For 11 antimony-doped crystals I ran r2SCAN calculations in the unnamed plane-wave code. The table gives the resulting substitution energy, density of states near the Fermi level and distance to the site's neighbours.

| crystal | crystal structure | defect | substitution energy (eV) | DOS within 0.4 eV of the Fermi level (states/eV per atom) | mean distance to neighbours (Å) |
|---|---|---|---|---|---|
| WSi2 | I4/mmm | Sb-doped, cell of 48 atoms | 7.922 | 0.240 | 2.7632 |
| Cu2GeS3 | Imm2 | Sb-doped, cell of 30 atoms | 2.071 | 0.204 | 2.5055 |
| AlCo2Si2 | P-3m1 | Sb-doped, cell of 45 atoms | 1.724 | 0.301 | 2.6585 |
| TiPtTe2Se2 | – | Sb-doped, sheet, cell of 24 atoms | 1.252 | 0.292 | 2.8484 |
| ScInTe2 | R3m | Sb-doped, cell of 28 atoms | 1.236 | 0.128 | 2.9641 |
| ZrTiSi4 | Amm2 | Sb-doped, cell of 30 atoms | 1.135 | 0.293 | 2.8528 |
| Co | hcp | Sb-doped, cell of 36 atoms | 0.990 | 0.821 | 2.5814 |
| Ni2Ge | P6_3/mmc | Sb-doped, cell of 36 atoms | 0.811 | 0.558 | 2.5780 |
| InP | rock salt | Sb-doped, cell of 32 atoms | 0.573 | 0.460 | 2.9147 |
| Nb3Si | Pm-3n | Sb-doped, cell of 32 atoms | 0.319 | 0.991 | 2.9371 |
| Ir5Sn7 | I4mm | Sb-doped, cell of 36 atoms | 0.066 | 0.335 | 2.9957 |

The density of states near the Fermi level ranges from 0.128 states/eV per atom for Sb-doped ScInTe2 to 0.991 states/eV per atom for Sb-doped Nb3Si. Where the substitution energy is higher, the density of states near the Fermi level is mostly lower. Compare Sb-doped Co and Sb-doped Ir5Sn7. The substitution energy of Sb-doped Co is higher (0.990 eV against 0.066 eV), but its density of states near the Fermi level, 0.821 states/eV per atom, is higher than that of Sb-doped Ir5Sn7, 0.335 states/eV per atom.